# Maximum atomic spin moment, work function and density of states near the Fermi level of films with (100) faces

For 12 films with (100) faces, we calculated the maximum atomic spin moment, work function and density of states near the Fermi level with PBEsol as implemented in VASP 6.6.1. The geometries come from an earlier relaxation with PBE.

| crystal | crystal structure | film | max. spin moment of an atom (μB) | work function (eV) | DOS within 0.2 eV of the Fermi level (states/eV per atom) |
|---|---|---|---|---|---|
| YMnAs2(100) | P4/nmm | 7.7 Å | 2.69 | 3.905 | 0.62 |
| CeAsS(100) | P4/nmm | 3.9 Å | 0.68 | 4.324 | 1.94 |
| VAl3(100) | I4/mmm | 3.8 Å | 1.38 | 4.438 | 0.81 |
| Fe2As(100) | P4/nmm | 9.2 Å | 2.64 | 4.643 | 0.92 |
| FeCoPd(100) | I4mm | 5.8 Å | 2.99 | 4.692 | 0.85 |
| MoO2(100) | P4_2/mnm | 11.7 Å | 1.71 | 4.727 | 0.54 |
| TiVO4(100) | I-4m2 | 7.5 Å | 1.03 | 4.741 | 0.39 |
| V2SeO3(100) | – | 9 Å, Se at the surface | 1.42 | 5.217 | 0.46 |
| VO2(100) | – | 9 Å, O at the surface | 1.35 | 5.792 | 0.42 |
| TiRuO4(100) | Cmmm | 6.5 Å | 1.21 | 5.850 | 0.53 |
| V2SO3(100) | – | 9 Å, S at the surface | 1.40 | 5.891 | 0.40 |
| MnO2(100) | rutile | 6.7 Å | 2.89 | 6.875 | 0.38 |

We find no clear link between the maximum atomic spin moment and the density of states near the Fermi level in this set.